## Volume per atom and density of crystals that contain aluminium

The following table gives the volume per atom and density for 9 crystals that contain aluminium. The values are results of LAK calculations run in VASP. The mean atomic mass in the table is not a calculated result but follows directly from the chemical formula.

| crystal | volume per atom (Å³) | density (g/cm³) | mean atomic mass (u) |
|---|---|---|---|
| Al5As2P3 (I-4m2) | 21.8 | 2.87 | 37.77 |
| Al2BN3 (P3m1) | 9.1 | 3.26 | 17.80 |
| SrAl2Ge2 (P-3m1) | 23.8 | 4.01 | 57.37 |
| GaAlAs2 (R3m) | 24.4 | 4.20 | 61.64 |
| AlSb (P4/mmm) | 25.1 | 4.92 | 74.37 |
| Al2GaInN4 (Cm) | 12.2 | 5.02 | 36.82 |
| Zr5Al2C3 (R-3m) | 16.9 | 5.37 | 54.61 |
| La2YAlO6 (Fm-3m) | 13.3 | 6.12 | 48.97 |
| TiAl4Ni15 (P4/mmm) | 11.5 | 7.49 | 51.81 |

Among the entries, AlSb has the largest volume per atom, at 25.1 Å³, and Al2BN3 has the smallest volume per atom, at 9.1 Å³. Crystals with a larger volume per atom tend to have a higher mean atomic mass as well, although the relation is not strict. Against this tendency, Al5As2P3 has a larger volume per atom than TiAl4Ni15 (21.8 Å³ and 11.5 Å³) but a lower mean atomic mass (37.77 u and 51.81 u).